## Calculated change in volume per atom and maximum atomic spin moment of point defects in crystals that contain silicon

Calculations with r2SCAN in VASP 6.6.1 have given us the change in volume per atom and maximum atomic spin moment of 8 point defects in crystals that contain silicon, which are set out in the table below.

```
crystal    crystal structure                                          defect  change in volume (%)  max. spin moment of an atom (μB)
MoSi2                 P6_222                      Mn-doped, cell of 27 atoms                  -1.1                              1.69
Hf2SiGeO8                I-4                      Ta-doped, cell of 24 atoms                  -0.6                              0.76
SiGe                      Cm                      Mn-doped, cell of 30 atoms                   0.6                              3.65
SiGeO4                  Cmmm  12.5% N, −1% biaxial strain in the (001) plane                   0.9                              0.61
SiC                   P6_3mc                      Na-doped, cell of 32 atoms                   2.8                              0.18
Si3Ge3N8                  R3                      Sb-doped, cell of 28 atoms                   3.4                              0.21
SiO2                  P3_221                                        11.1% Sb                   7.2                              0.23
SiN2                    Pa-3                      Se-doped, cell of 24 atoms                   9.2                              0.30
```

The largest change in volume per atom in the table belongs to Se-doped SiN2 (9.2 %), and the smallest to Mn-doped MoSi2 (-1.1 %). On the whole, crystals with a larger maximum atomic spin moment tend to have a smaller change in volume per atom, although the trend is not without exceptions. Against this trend, Se-doped SiN2 combines a larger maximum atomic spin moment than Na-doped SiC (0.30 μB versus 0.18 μB) with a change in volume per atom that is larger (9.2 % versus 2.8 %).